**Results for films with (11-20) faces that contain nitrogen: minimum direct gap, ionisation energy and surface energy**

Listed below are 15 films with (11-20) faces that contain nitrogen together with their minimum direct gap, ionisation energy and surface energy. These values were obtained from PBEsol calculations in Quantum ESPRESSO 7.5.

| crystal | crystal structure | film | minimum direct gap (eV) | ionisation energy (eV) | surface energy (J/m²) |
|---|---|---|---|---|---|
| BN(11-20) | wurtzite | 7.6 Å | 4.16 | 6.7 | 2.5 |
| AlN(11-20) | wurtzite | 6.2 Å | 2.82 | 5.9 | 2.4 |
| Al2PN(11-20) | P3m1 | 3.5 Å | 2.68 | 5.8 | 0.5 |
| Ga2PN(11-20) | P3m1 | 3.5 Å | 2.28 | 5.5 | 0.4 |
| Al2GaN3(11-20) | P3m1 | 9.4 Å | 2.23 | 5.7 | 2.3 |
| AlB3N4(11-20) | P3m1 | 4.0 Å | 1.80 | 5.3 | 1.7 |
| Al3InN4(11-20) | P3m1 | 6.4 Å | 1.50 | 5.5 | 1.8 |
| Al2Ga3P4N(11-20) | R3m | 7.5 Å | 1.46 | 5.6 | 0.7 |
| Ca2IN(11-20) | R-3m | 3.8 Å | 1.44 | 3.4 | 0.4 |
| AlBN2(11-20) | R3m | 4.3 Å | 0.97 | 4.8 | 1.8 |
| Ga2AsN(11-20) | P3m1 | 5.4 Å | 0.97 | 5.1 | 0.4 |
| In2PN(11-20) | P3m1 | 7.6 Å | 0.68 | 5.3 | 0.5 |
| Y2ScInN4(11-20) | R3m | 5.0 Å | 0.62 | 3.6 | 2.4 |
| AlGaAsN(11-20) | R3m | 5.4 Å | 0.56 | 5.0 | 0.6 |
| ScAlN2(11-20) | R-3m | 4.5 Å | 0.28 | 3.7 | 3.1 |

Averaged over the 4 crystals that contain phosphorus, the surface energy is 0.5 J/m². For the others, the average is 1.8 J/m². The values of ionisation energy do not follow those of surface energy in any recognizable pattern here.